Calculated volume per atom and density of states near the Fermi level of crystals that contain phosphorus

The table below lists the volume per atom and density of states near the Fermi level of 7 crystals that contain phosphorus, calculated with OFR2 in VASP 6.6.1.

```
crystal            volume per atom (Å³)  DOS within 0.2 eV of the Fermi level (states/eV per atom)
Ti3PO2 (P-3m1)                    11.36                                                        0.7
GaP (rock salt)                   16.59                                                        0.5
Ga2PN (P4/mmm)                    13.25                                                        0.4
MgSn2P2 (R-3m)                    21.78                                                        0.3
Ba2Cu2AsP (P-6m2)                 23.49                                                        0.1
Ca2Cu2AsP (P-6m2)                 18.73                                                        0.1
In3BP2N2 (P-4m2)                  16.71                                                        0.1
```

Among these crystals, Ba2Cu2AsP has the largest volume per atom, at 23.49 Å³, and Ti3PO2 the smallest, at 11.36 Å³. As a rule, though with some exceptions, the crystals with the higher densities of states near the Fermi level have the smaller volumes per atom. Not every pair follows the pattern. For MgSn2P2 and In3BP2N2, the densities of states near the Fermi level are 0.3 states/eV per atom and 0.1 states/eV per atom, so MgSn2P2 has the higher density of states near the Fermi level, yet the volumes per atom are 21.78 Å³ and 16.71 Å³, and the volume per atom of MgSn2P2 is the larger one.